## Computed density and mean nearest-neighbour distance for crystals that contain tungsten

For 18 crystals that contain tungsten, the density and mean nearest-neighbour distance given in the table were obtained from BLYP calculations performed with SIESTA.

| crystal | structure | density (g/cm³) | mean nearest-neighbour distance (Å) |
|---|---|---|---|
| CrOsW2O12 | Imm2 | 5.98 | 1.822 |
| WO3 | P4/nmm | 6.52 | 1.852 |
| W2MoN3 | Amm2 | 13.01 | 2.214 |
| WC | WC type | 14.87 | 2.235 |
| WSnO5 | I4mm | 4.56 | 1.889 |
| ZrHfW2C4 | C2/m | 11.92 | 2.255 |
| HfWO4 | P4/mmm | 10.82 | 2.184 |
| ZrNbW2C4 | C2/m | 10.61 | 2.212 |
| TaW3N4 | Amm2 | 15.00 | 2.229 |
| TaWC2 | P-6m2 | 14.10 | 2.244 |
| W2MoO9 | P-3m1 | 5.83 | 1.931 |
| W2SO9 | Cmmm | 5.35 | 1.820 |
| WMoO6 | P4mm | 5.26 | 1.836 |
| ZrTiW2C4 | C2/m | 10.06 | 2.188 |
| WO3 | P6/mmm | 6.14 | 1.930 |
| WO3 | ReO3 type | 6.66 | 1.934 |
| ZrAlW2C4 | C2/m | 9.81 | 2.199 |
| NbW | Cmmm | 13.05 | 2.834 |

The density is highest for TaW3N4 (15.00 g/cm³) and lowest for WSnO5 (4.56 g/cm³). The density and the mean nearest-neighbour distance tend to increase together, so that crystals whose density is higher mostly show a larger mean nearest-neighbour distance. Not all pairs follow the trend. For CrOsW2O12, the density is higher than for WSnO5 (5.98 g/cm³ against 4.56 g/cm³), while the mean nearest-neighbour distance of CrOsW2O12 (1.822 Å) is smaller than that of WSnO5 (1.889 Å). A further exception concerns WO3 (P4/nmm) and W2MoO9: although WO3 (P4/nmm) has the higher density (6.52 g/cm³ against 5.83 g/cm³), its mean nearest-neighbour distance of 1.852 Å is smaller than the 1.931 Å found for W2MoO9. A similar density, 13.01 g/cm³ for W2MoN3 and 13.05 g/cm³ for NbW, does not imply a similar mean nearest-neighbour distance: the values are 2.214 Å and 2.834 Å.